Using r2SCAN+D3(BJ) as implemented in the unnamed code, the mean nearest-neighbour distance, work function and surface energy were computed for 8 films that contain nitrogen. The table summarizes these values.

```json
[
  {"crystal": "Sr2N(11-20)", "crystal structure": "R-3m", "film": "9.5 Å", "mean nearest-neighbour distance (Å)": 2.4238, "work function (eV)": 2.19, "surface energy (J/m²)": 0.777},
  {"crystal": "Hf4N3(100)", "crystal structure": "I4/mmm", "film": "11.2 Å", "mean nearest-neighbour distance (Å)": 2.2075, "work function (eV)": 2.79, "surface energy (J/m²)": 2.010},
  {"crystal": "ScInN2(11-20)", "crystal structure": "R-3m", "film": "4.9 Å", "mean nearest-neighbour distance (Å)": 2.1847, "work function (eV)": 3.92, "surface energy (J/m²)": 2.762},
  {"crystal": "Sc4AlGaN6(010)", "crystal structure": "C2/m", "film": "4.6 Å", "mean nearest-neighbour distance (Å)": 2.0932, "work function (eV)": 3.05, "surface energy (J/m²)": 3.514},
  {"crystal": "Sc2VN3(10-10)", "crystal structure": "P-3m1", "film": "10.7 Å", "mean nearest-neighbour distance (Å)": 2.0541, "work function (eV)": 2.93, "surface energy (J/m²)": 3.026},
  {"crystal": "Ti6NO2(11-20)", "crystal structure": "P-31m", "film": "10.2 Å", "mean nearest-neighbour distance (Å)": 2.0343, "work function (eV)": 3.54, "surface energy (J/m²)": 3.222},
  {"crystal": "NbN(11-20)", "crystal structure": "NiAs type", "film": "4.5 Å", "mean nearest-neighbour distance (Å)": 2.0302, "work function (eV)": 3.99, "surface energy (J/m²)": 3.242},
  {"crystal": "CdCN2(10-10)", "crystal structure": "R-3m", "film": "5.1 Å", "mean nearest-neighbour distance (Å)": 1.4519, "work function (eV)": 4.80, "surface energy (J/m²)": 1.207}
]
```

The work function and the mean nearest-neighbour distance tend to move in opposite directions: most crystals with a larger work function have a smaller mean nearest-neighbour distance. The comparison of ScInN2(11-20) with Sc2VN3(10-10) runs against this pattern. Although ScInN2(11-20) has a larger work function (3.92 eV versus 2.93 eV), its mean nearest-neighbour distance of 2.1847 Å is larger than that of Sc2VN3(10-10) (2.0541 Å).